Below you will find density of states near the Fermi level, net spin moment per atom and degree of spin polarisation near the Fermi level of 8 crystals of three elements. The numbers come from revTPSS calculations run in VASP. We did not relax the structures in this step. That had already been done with r2SCAN.

| crystal | structure | DOS within 0.2 eV of the Fermi level (states/eV per atom) | net moment per atom (μB) | degree of spin polarisation (%) |
|---|---|---|---|---|
| MnPtGe | P4_2/mmc | 0.44 | 1.41 | 6.0 |
| Ti3VN4 | Pm-3m | 0.56 | 0.15 | 29.2 |
| Fe2NiPt | Pmmm | 0.64 | 1.68 | 50.6 |
| Fe3Co3Pt2 | P-4m2 | 0.86 | 1.81 | 61.3 |
| Co2NiPt | Pmmm | 0.95 | 1.19 | 67.3 |
| NbCrO4 | I-4m2 | 0.07 | 0.50 | 72.2 |
| Fe3Co2Pt | P-3m1 | 1.10 | 2.17 | 72.5 |
| CoPtH6 | R-3 | 0.08 | 0.12 | 97.2 |

For net spin moment per atom, the range runs from 0.12 μB for CoPtH6 up to 2.17 μB for Fe3Co2Pt. Sorting by density of states near the Fermi level mostly sorts by net spin moment per atom as well: crystals with a higher density of states near the Fermi level generally show a larger net spin moment per atom. Co2NiPt and Fe2NiPt are a case where it does not hold. Co2NiPt has 0.95 states/eV per atom for density of states near the Fermi level and Fe2NiPt has 0.64 states/eV per atom, yet the net spin moment per atom of Co2NiPt is smaller, at 1.19 μB against 1.68 μB. For net spin moment per atom, the mean is 1.89 μB across the 3 crystals that contain iron and 0.67 μB across the others.